These are calculated values, not measured ones: formation energy, density and volume per atom for 9 crystals of the Cu3Au type, computed with r2SCAN using the unnamed plane-wave code. Unlike the other columns, the mean atomic mass comes from the formula, not from the calculations.

```json
[
  {"crystal": "In3Rh", "formation energy (eV/atom)": -0.003, "density (g/cm³)": 9.405, "mean atomic mass (u)": 111.84, "volume per atom (Å³)": 19.75},
  {"crystal": "BaSn3", "formation energy (eV/atom)": -0.352, "density (g/cm³)": 6.681, "mean atomic mass (u)": 123.37, "volume per atom (Å³)": 30.66},
  {"crystal": "Pd3Sn", "formation energy (eV/atom)": -0.507, "density (g/cm³)": 11.348, "mean atomic mass (u)": 109.49, "volume per atom (Å³)": 16.02},
  {"crystal": "HfPd3", "formation energy (eV/atom)": -0.874, "density (g/cm³)": 13.099, "mean atomic mass (u)": 124.44, "volume per atom (Å³)": 15.77},
  {"crystal": "MgSn3", "formation energy (eV/atom)": 0.098, "density (g/cm³)": 6.201, "mean atomic mass (u)": 95.11, "volume per atom (Å³)": 25.47},
  {"crystal": "AlMo3", "formation energy (eV/atom)": 0.064, "density (g/cm³)": 8.471, "mean atomic mass (u)": 78.71, "volume per atom (Å³)": 15.43},
  {"crystal": "PtRu3", "formation energy (eV/atom)": 0.059, "density (g/cm³)": 14.876, "mean atomic mass (u)": 124.57, "volume per atom (Å³)": 13.91},
  {"crystal": "AlIn3", "formation energy (eV/atom)": 0.145, "density (g/cm³)": 6.427, "mean atomic mass (u)": 92.86, "volume per atom (Å³)": 23.99},
  {"crystal": "La3Pb", "formation energy (eV/atom)": -0.496, "density (g/cm³)": 7.897, "mean atomic mass (u)": 155.98, "volume per atom (Å³)": 32.80}
]
```

PtRu3 sits at the low end with a volume per atom of 13.91 Å³, and La3Pb at the high end with 32.80 Å³. There is a tendency for the volume per atom to be smaller where the density is higher. Compare Pd3Sn with AlMo3: at 11.348 g/cm³ against 8.471 g/cm³, the density of Pd3Sn is higher, while its volume per atom of 16.02 Å³ is larger than the 15.43 Å³ of AlMo3. The mean atomic mass explains why Pd3Sn ends up denser than AlMo3 despite its larger volume per atom: 109.49 u versus 78.71 u. With density equal to mean atomic mass over volume per atom, the heavier atoms decide the comparison.